# Summary of effective electron mass and ionisation energy for single layers

The following table gives effective electron mass and ionisation energy for 17 single layers. These are calculated values, obtained with VASP 6.6.1 at the r2SCAN level.

| crystal | electron mass (mₑ) | ionisation energy (eV) |
|---|---|---|
| Mo2TeSe2S | 0.478 | 5.408 |
| Pb3Bi5SbTe12 | 0.114 | 5.559 |
| Bi2Te2S | 0.111 | 5.696 |
| GeBiSbS4 | 0.170 | 5.732 |
| W2MoSe2S4 | 0.388 | 5.770 |
| BiSbSe3 | 0.138 | 5.798 |
| BaBi2Te4 | 0.137 | 5.967 |
| SiP | 0.267 | 6.030 |
| TlF | 0.366 | 6.107 |
| PbBi2Se4 | 0.130 | 6.212 |
| Hf2SeS3 | 0.432 | 6.353 |
| Al2In2SeS3 | 0.788 | 6.459 |
| Zn3Si2PbCl18 | 2.291 | 7.962 |
| HgCl2 | 0.656 | 8.008 |
| Zn3SiPb2Cl18 | 1.826 | 8.072 |
| ZnMoTeO6 | 1.009 | 8.137 |
| MgAl2H8 | 0.400 | 8.179 |

The largest effective electron mass belongs to Zn3Si2PbCl18 (2.291 mₑ) and the smallest to Bi2Te2S (0.111 mₑ). There is a general tendency for the ionisation energy to be higher where the effective electron mass is larger.

Mo2TeSe2S and PbBi2Se4 are an exception: the effective electron mass of Mo2TeSe2S is larger (0.478 mₑ against 0.130 mₑ), but its ionisation energy of 5.408 eV is lower than that of PbBi2Se4 (6.212 eV). For the 3 entries that contain zinc, the mean effective electron mass is 1.709 mₑ. The remaining entries have a mean of 0.327 mₑ.